Computed densities of states near the Fermi level for crystals of space group P-6m2

With PBEsol+SOC in VASP, the densities of states near the Fermi level were calculated for 8 crystals of space group P-6m2. The table collects the results. All structures were first relaxed with PBEsol, and these relaxed structures were used here. Mean atomic masses are derived from the formulas and do not come from the calculations.

```
crystal    mean atomic mass (u)  DOS within 0.2 eV of the Fermi level (states/eV per atom)
La2Be3Sb4                    88                                                        0.3
TaNbN2                       75                                                        0.2
La2Ni2I                     104                                                        0.9
Fe3N                         45                                                        1.2
Mn3N                         45                                                        0.7
BaNa4CS                      39                                                        0.3
Nb2VCN2                      46                                                        0.4
Cd3N                         88                                                        0.5
```

Of all entries, Fe3N has the highest density of states near the Fermi level (1.2 states/eV per atom) and TaNbN2 the lowest (0.2 states/eV per atom). As far as this table goes, mean atomic mass does not follow density of states near the Fermi level in any clear way.